For this report I calculated the lattice parameter a and band gap of 8 crystals of space group Fm-3m that contain oxygen with r2SCAN, using the unnamed code, and the results are collected in the table. I did not calculate the mean atomic mass, since it can be worked out from the chemical formula alone.

| crystal | a (Å) | mean atomic mass (u) | band gap (eV) |
|---|---|---|---|
| MgGe2TeO6 | 7.7817 | 39 | 2.5 |
| Ca2MgTeO6 | 7.7851 | 33 | 3.8 |
| La2TiNiO6 | 7.8041 | 48 | 2.0 |
| Ca2TiSnO6 | 7.8714 | 34 | 3.7 |
| Ba2LiRuO6 | 8.0544 | 48 | 0.0 |
| KBaTa2O6 | 8.0844 | 63 | 0.0 |
| SrTa2PbO6 | 8.0860 | 75 | 0.0 |
| ZrRuPb2O6 | 8.0959 | 70 | 0.0 |

There is a rough trend in the table. The crystals with a larger lattice parameter a usually also have a higher mean atomic mass. An example that breaks the pattern is Ca2MgTeO6 compared with MgGe2TeO6. Its lattice parameter a (7.7851 Å) is larger than that of MgGe2TeO6 (7.7817 Å), and still its mean atomic mass (33 u) is lower than the 39 u of MgGe2TeO6. I found the largest lattice parameter a for ZrRuPb2O6, at 8.0959 Å, while the smallest belongs to MgGe2TeO6, at 7.7817 Å.